### Calculated band gap and formation energy of crystals that contain chlorine

We calculated the band gap and formation energy for 10 crystals that contain chlorine and collected the results in the table below. The method was PBE+D3(BJ), and the program was VASP 6.6.1.

```
crystal              structure  band gap (eV)  formation energy (eV/atom)
Ca2ZnCl6                  C2/m          4.392                       -2.06
Cd2Bi2BrClO4                Pm          2.769                       -1.25
Bi2BrClO2               P2_1/m          2.337                       -1.35
CdHgBr2Cl2              P2_1/m          2.043                       -0.88
CdPtCl6                   R-3m          1.672                       -0.73
NaSbI2Cl2                 P3m1          1.419                       -0.89
Ga2Cd3Cl2O5             I4/mmm          0.000                       -1.24
Ti2Br3Cl3                   R3          0.000                       -1.56
NbAlAs2Cl2                P2/m          0.000                       -0.49
CsTlCl3       cubic perovskite          0.000                       -1.43
```

We also compared the band gap with the formation energy, but in this table the two showed no clear relation. Of all the crystals, NbAlAs2Cl2 had the highest formation energy (-0.49 eV/atom), while Ca2ZnCl6 had the lowest (-2.06 eV/atom). It is common for PBE+D3(BJ) to give band gaps smaller than those found by measurement.